**Results for crystals of three elements: formation energy and density**

The table below lists formation energy and density for 15 crystals of three elements. All values were calculated with PBEsol in GPAW.

| crystal | formation energy (eV/atom) | density (g/cm³) |
|---|---|---|
| SrZrO3 (Cmcm) | -3.386 | 5.508 |
| YTaO4 (C2/c) | -3.330 | 7.672 |
| K4NaCl5 (I4/m) | -1.961 | 2.081 |
| Zr5HfN6 (P-6m2) | -1.910 | 8.515 |
| Tl4BrCl3 (Pm-3m) | -0.928 | 6.402 |
| ZrSiS4 (R-3m) | -0.656 | 3.984 |
| ZrTiGe2 (P2/m) | -0.605 | 6.910 |
| Pd2SiGe (P2_1/c) | -0.567 | 8.562 |
| Ge2SiN4 (P2_1/m) | -0.478 | 4.588 |
| Cd2TeSe (Pmn2_1) | -0.463 | 5.815 |
| Al2InP3 (P3m1) | -0.437 | 3.288 |
| Co2SiGe (P2_1/m) | -0.437 | 7.517 |
| CuAg2Br3 (P-3m1) | -0.309 | 6.728 |
| MgHfH3 (Cmcm) | -0.235 | 6.796 |
| VGe2B (R3m) | 0.168 | 6.276 |

Knowing the formation energy of a crystal in this table does not help predict its density. The density of Pd2SiGe is the highest in the set (8.562 g/cm³). The density of K4NaCl5 is the lowest (2.081 g/cm³).